Mean nearest-neighbour distance and estimated Vickers hardness for a set of crystals that contain aluminium

Listed below are the mean nearest-neighbour distance and estimated Vickers hardness of 7 crystals that contain aluminium, as calculated in UPET 0.3.1 with PET-MAD-S 1.6.

```
crystal,mean nearest-neighbour distance (Å),estimated Vickers hardness (GPa)
Al2In3Sb4P (R3m),2.671,4
Al2GaSb3 (P3m1),2.669,4
Al5InSb5As (Pm),2.615,4
Al5GaSb5As (Pmm2),2.606,4
Al4Sb3As (R3m),2.594,5
Al5InAs6 (Pmm2),2.469,6
Al2GaP3 (P3m1),2.365,7
```

The mean nearest-neighbour distance ranges from 2.365 Å for Al2GaP3 to 2.671 Å for Al2In3Sb4P. The estimated Vickers hardness and the mean nearest-neighbour distance tend to move in opposite directions: crystals with a higher estimated Vickers hardness mostly show a smaller mean nearest-neighbour distance.